### Computed density of states near the Fermi level and substitution energy of point defects in crystals that contain silver

This table covers 10 point defects in crystals that contain silver. Its columns show the density of states near the Fermi level and substitution energy. Each value is the result of a calculation with r2SCAN, done in VASP.

\begin{tabular}{lrrrr}
\hline
crystal & crystal structure & defect & DOS within 0.4 eV of the Fermi level (states/eV per atom) & substitution energy (eV) \\
\hline
Li2AgSn & F-43m & Pd-doped, cell of 32 atoms & 0.265 & -0.777 \\
SrAg2Si2 & I4/mmm & Y-doped, cell of 25 atoms & 0.283 & -0.497 \\
NaSc2AgTe4 & P4/mmm & Br-doped, cell of 32 atoms & 0.253 & -0.302 \\
LiAg2Sn & Heusler & In-doped, cell of 32 atoms & 0.235 & -0.149 \\
Ag3BiTe4 & C2/m & S-doped, cell of 24 atoms & 0.410 & 0.024 \\
Ag3Pt & Cu3Au type & Cu-doped, cell of 32 atoms & 0.263 & 0.288 \\
YMgAg & P-62m & Cu-doped, cell of 27 atoms & 0.795 & 0.301 \\
Ag4TeSe5 & I4/m & Bi-doped, cell of 30 atoms & 0.415 & 0.428 \\
TiAg & P4/nmm & Ta-doped, cell of 32 atoms & 0.577 & 0.517 \\
SrAg2 & Imma & Hf-doped, cell of 24 atoms & 0.505 & 2.586 \\
\hline
\end{tabular}

At the top for density of states near the Fermi level stands Cu-doped YMgAg, with 0.795 states/eV per atom. At the bottom stands In-doped LiAg2Sn, with 0.235 states/eV per atom. Sort the crystals by substitution energy, and the density of states near the Fermi level mostly climbs along with it. The tendency does not hold for In-doped LiAg2Sn and Pd-doped Li2AgSn. With -0.149 eV against -0.777 eV, In-doped LiAg2Sn has the higher substitution energy, but with 0.235 states/eV per atom against 0.265 states/eV per atom, its density of states near the Fermi level is lower. These are neutral defects. The energies count atoms as coming from, or going to, the pure elements.